For 10 point defects in crystals that contain oxygen, the change in volume per atom, distance to the site's neighbours, maximum gap near the Fermi level and maximum atomic spin moment were calculated with r2SCAN, using the unnamed plane-wave code, and are summarised in the table.

```json
[
  {"crystal": "Al4Bi2O9", "crystal structure": "Pbam", "defect": "P-doped, cell of 30 atoms", "change in volume (%)": 4.45, "mean distance to neighbours (Å)": 2.433, "max. gap near the Fermi level (eV)": 1.175, "max. spin moment of an atom (μB)": 0.444},
  {"crystal": "CaTa4O11", "crystal structure": "P6_322", "defect": "Zr-doped, cell of 32 atoms", "change in volume (%)": 2.21, "mean distance to neighbours (Å)": 2.083, "max. gap near the Fermi level (eV)": 3.224, "max. spin moment of an atom (μB)": 0.410},
  {"crystal": "Ta3NbN4O4", "crystal structure": "Cm", "defect": "25% C", "change in volume (%)": 1.91, "mean distance to neighbours (Å)": 2.004, "max. gap near the Fermi level (eV)": 1.209, "max. spin moment of an atom (μB)": 0.369},
  {"crystal": "SiO2", "crystal structure": "P6_322", "defect": "As-doped, cell of 36 atoms", "change in volume (%)": 1.67, "mean distance to neighbours (Å)": 2.266, "max. gap near the Fermi level (eV)": 2.817, "max. spin moment of an atom (μB)": 0.309},
  {"crystal": "TiZnO3", "crystal structure": "R3c", "defect": "In-doped, cell of 40 atoms", "change in volume (%)": 1.42, "mean distance to neighbours (Å)": 2.168, "max. gap near the Fermi level (eV)": 3.175, "max. spin moment of an atom (μB)": 0.126},
  {"crystal": "SiGeO4", "crystal structure": "Cmmm", "defect": "N-doped, cell of 24 atoms", "change in volume (%)": 1.02, "mean distance to neighbours (Å)": 1.860, "max. gap near the Fermi level (eV)": 2.296, "max. spin moment of an atom (μB)": 0.612},
  {"crystal": "SrRuP2O8", "crystal structure": "C2/m", "defect": "Si-doped, cell of 36 atoms", "change in volume (%)": 0.71, "mean distance to neighbours (Å)": 1.623, "max. gap near the Fermi level (eV)": 0.855, "max. spin moment of an atom (μB)": 1.423},
  {"crystal": "Ba2ZrTiO6", "crystal structure": "Pmm2", "defect": "V-doped, cell of 40 atoms", "change in volume (%)": -0.28, "mean distance to neighbours (Å)": 1.956, "max. gap near the Fermi level (eV)": 1.342, "max. spin moment of an atom (μB)": 0.747},
  {"crystal": "ZnWO4", "crystal structure": "P2/c", "defect": "Ti-doped, cell of 24 atoms", "change in volume (%)": -0.54, "mean distance to neighbours (Å)": 1.978, "max. gap near the Fermi level (eV)": 3.026, "max. spin moment of an atom (μB)": 0.353},
  {"crystal": "ZrHfTi2O8", "crystal structure": "Cmm2", "defect": "25% V", "change in volume (%)": -0.78, "mean distance to neighbours (Å)": 1.957, "max. gap near the Fermi level (eV)": 0.862, "max. spin moment of an atom (μB)": 0.810}
]
```

On the whole, the maximum gap near the Fermi level is smaller where the maximum atomic spin moment is larger, although the tendency is not strict. The tendency does not hold for Zr-doped CaTa4O11 compared with As-doped SiO2. With maximum atomic spin moment values of 0.410 μB and 0.309 μB, their maximum gaps near the Fermi level are 3.224 eV and 2.817 eV, so the maximum gap near the Fermi level of Zr-doped CaTa4O11 is larger.